**Data on degree of spin polarisation near the Fermi level, net spin moment per atom and density of states near the Fermi level for crystals of space group Pmm2 that contain cobalt**

Using SIESTA with PBE, we calculated the degree of spin polarisation near the Fermi level, net spin moment per atom and density of states near the Fermi level of 9 crystals of space group Pmm2 that contain cobalt, and the results are collected in the table. The mean atomic mass needs no calculation beyond the formula itself.

| crystal | degree of spin polarisation (%) | net moment per atom (μB) | DOS within 0.2 eV of the Fermi level (states/eV per atom) | mean atomic mass (u) |
|---|---|---|---|---|
| FeCoNi3Pt3 | 71.5 | 1.0 | 1.22 | 110 |
| CoNi3PdPt3 | 64.0 | 0.7 | 1.33 | 116 |
| FeCoNi2 | 58.6 | 1.4 | 0.74 | 58 |
| MnCoNiPd | 57.5 | 1.6 | 0.73 | 70 |
| MnCoPdPt | 53.1 | 1.6 | 0.80 | 104 |
| CoNiGe2 | 47.0 | 0.1 | 0.48 | 66 |
| AlCo | 43.3 | 0.4 | 0.76 | 43 |
| ZrCo3Si4 | 10.7 | 0.0 | 0.55 | 48 |
| CoNiCuIr | 7.7 | 0.5 | 1.21 | 93 |

Sorting by mean atomic mass shows a tendency: the higher the mean atomic mass, the higher the density of states near the Fermi level, with some departures. For CoNiGe2 (mean atomic mass 66 u, density of states near the Fermi level 0.48 states/eV per atom) and AlCo (mean atomic mass 43 u, density of states near the Fermi level 0.76 states/eV per atom), the tendency fails: the higher mean atomic mass belongs to CoNiGe2, yet its density of states near the Fermi level is lower.

Calculations like these say nothing about whether all the crystals can be made. Some of them exist only on paper.